## A table of crystals of space group C2/m with their formation energy and Debye temperature

We calculated the formation energy and Debye temperature of 10 crystals of space group C2/m with MACE-MPA-0 in MACE, and the table collects the results.

| crystal | formation energy (eV/atom) | elastic Debye temperature (K) |
|---|---|---|
| CdPb3Se4 | -0.544 | 168 |
| BaSr2Ca15 | 0.014 | 183 |
| Pb5Se3S2 | -0.561 | 185 |
| Ge3SnTe2Se2 | -0.189 | 234 |
| SrRuO3 | -1.892 | 238 |
| InNi2 | 0.009 | 256 |
| NbW2Mo3 | -0.056 | 402 |
| AlGa2Cu3O6 | -1.704 | 486 |
| Hf4SnO10 | -3.239 | 491 |
| Co4Ni | 0.008 | 527 |

No clear link between Debye temperature and formation energy can be seen in these values.